**Calculated transverse speed of sound and Young's modulus for crystals of three elements**

This table collects calculated transverse speed of sound and Young's modulus for 17 crystals of three elements. The method throughout is PBE, and the program is SIESTA.

| crystal | transverse speed of sound (km/s) | Young's modulus (GPa) |
|---|---|---|
| Sc3AlN4 (Cmmm) | 5.989 | 359.98 |
| KNbO3 (cubic perovskite) | 4.950 | 274.86 |
| CaTiO3 (cubic perovskite) | 5.263 | 265.96 |
| NiPtW2 (Pmmm) | 2.344 | 262.42 |
| SnPbO3 (cubic perovskite) | 3.072 | 204.76 |
| LuMgHg2 (Heusler) | 1.778 | 98.99 |
| MgSc3Ag4 (Im-3m) | 2.245 | 82.38 |
| In4As3P (I-42m) | 2.279 | 67.20 |
| CdZnS2 (Pmc2_1) | 2.264 | 61.23 |
| Ba4Se3S (Pm-3m) | 2.212 | 57.13 |
| Li6SeC (P-6m2) | 3.094 | 48.53 |
| Ga2HgSe4 (I-4) | 1.725 | 43.25 |
| AlAgSe2 (I-42d) | 1.744 | 40.05 |
| NaPF6 (Fm-3m) | 2.470 | 36.32 |
| K2LiSb (Cmcm) | 1.927 | 22.14 |
| Na6ZnCd2 (C2/m) | 1.527 | 17.02 |
| ZnAlPd (half-Heusler) | 0.666 | 8.29 |

As a rule, crystals with a higher transverse speed of sound also have a higher Young's modulus, though the tendency is not strict. Compare NaPF6 with LuMgHg2: the transverse speed of sound of NaPF6 is higher (2.470 km/s against 1.778 km/s), while its Young's modulus is lower (36.32 GPa against 98.99 GPa). This runs against the tendency. Another case that does not follow the tendency involves Li6SeC and MgSc3Ag4. With 3.094 km/s, the transverse speed of sound of Li6SeC is higher than the 2.245 km/s of MgSc3Ag4, while the Young's modulus of Li6SeC is lower, 48.53 GPa against 82.38 GPa.